The table lists the formation energy, mean nearest-neighbour distance and density of 7 crystals that contain indium, all calculated with PET-OMat-S in UPET.

| crystal | structure | formation energy (eV/atom) | mean nearest-neighbour distance (Å) | density (g/cm³) |
|---|---|---|---|---|
| La12Mg2InPb | P1 | -0.16 | 3.41 | 6.21 |
| Ga2InBi3 | I-4m2 | 0.05 | 2.84 | 6.78 |
| In4SbAsP2 | R3m | -0.16 | 2.63 | 5.03 |
| Ga3InBSb5 | R3m | 0.10 | 2.59 | 5.43 |
| Ga3InAs4 | Amm2 | -0.29 | 2.51 | 5.12 |
| AlIn3P4 | I-42m | -0.33 | 2.46 | 4.14 |
| Al2Ga3InP6 | P-4m2 | -0.45 | 2.40 | 3.59 |

On the whole, the density is higher where the mean nearest-neighbour distance is larger, although the rule is not strict. Not every pair fits, however. Compared with Ga2InBi3, La12Mg2InPb has the larger mean nearest-neighbour distance, 3.41 Å against 2.84 Å, and still its density of 6.21 g/cm³ is lower than the 6.78 g/cm³ of Ga2InBi3. At 6.78 g/cm³, the density of Ga2InBi3 is the highest in the table. At the other end stands Al2Ga3InP6, whose density of 3.59 g/cm³ is the lowest.